### Calculated Young's modulus and volume per atom of crystals that contain palladium

The table below lists the Young's modulus and volume per atom of 15 crystals that contain palladium, calculated with PET-OMAD-S in UPET.

| crystal | structure | Young's modulus (GPa) | volume per atom (Å³) |
|---|---|---|---|
| Pd2PtSnTe4 | P-1 | 48 | 23.938 |
| Pd4Te5Se3 | R3 | 66 | 22.100 |
| Hg2Pd | P4/mmm | 71 | 21.568 |
| Y4Pd4SiBi | P4/m | 79 | 20.988 |
| PdSeS | Pca2_1 | 53 | 19.770 |
| YGa2Pd | Cmmm | 86 | 19.019 |
| Sc4Zn4Cd2PdPt | Cm | 117 | 17.311 |
| Cu2AuPdSn2 | Cmcm | 72 | 16.951 |
| MgPd | P4/mmm | 100 | 15.534 |
| Pd3Pt5Si4Ge4 | Cm | 157 | 15.395 |
| LiScPd2 | P4/mmm | 113 | 15.153 |
| PdSi4 | Ccce | 138 | 15.042 |
| PdPt3 | Cu3Au type | 154 | 14.834 |
| Pd3Pt | Cu3Au type | 142 | 14.610 |
| PdIr | WC type | 255 | 14.277 |

For most of the crystals, a higher Young's modulus goes together with a smaller volume per atom. An exception is Hg2Pd: its Young's modulus (71 GPa) is higher than that of PdSeS (53 GPa), yet its volume per atom (21.568 Å³) is larger than that of PdSeS (19.770 Å³). A further exception is found for YGa2Pd and Cu2AuPdSn2. Although YGa2Pd has the higher Young's modulus (86 GPa against 72 GPa), its volume per atom is larger than that of Cu2AuPdSn2 (19.019 Å³ against 16.951 Å³). Among the crystals considered, PdIr has the highest Young's modulus (255 GPa) and Pd2PtSnTe4 the lowest (48 GPa).